Results for crystals of space group R3m that contain sulfur: mean nearest-neighbour distances

This table collects 13 crystals of space group R3m that contain sulfur. Their mean nearest-neighbour distances were calculated with Quantum ESPRESSO at the PBE+D3(BJ) level. Unlike the other columns, the mean atomic mass is worked out from the formula alone.

| crystal | mean nearest-neighbour distance (Å) | mean atomic mass (u) |
|---|---|---|
| KS3Cl | 2.451 | 34.15 |
| BeGeS3 | 2.241 | 35.56 |
| Al2SeS | 2.383 | 41.25 |
| Al4TeSe2S | 2.472 | 53.19 |
| GaInS2 | 2.440 | 62.17 |
| InSbS3 | 2.637 | 66.55 |
| Ga4TeSe2S | 2.466 | 74.56 |
| InTlS3 | 2.619 | 83.08 |
| In2SeS | 2.596 | 85.17 |
| ZnCd2HgSe2S2 | 2.493 | 89.11 |
| In4TeSe2S | 2.679 | 97.11 |
| CdHgSeS | 2.584 | 106.01 |
| Bi4Te3S3 | 2.955 | 131.49 |

There is a general trend in the table for the mean atomic mass to be higher where the mean nearest-neighbour distance is larger. One exception is InSbS3. Its mean nearest-neighbour distance is larger than that of ZnCd2HgSe2S2 (2.637 Å against 2.493 Å), yet its mean atomic mass is lower (66.55 u against 89.11 u). Along Al4TeSe2S 2.472 Å, Ga4TeSe2S 2.466 Å, In4TeSe2S 2.679 Å, where one element descends its group, the mean nearest-neighbour distance changes direction rather than moving steadily.

The calculations do not tell us which of these crystals can be made, and a few of them have only been studied on paper.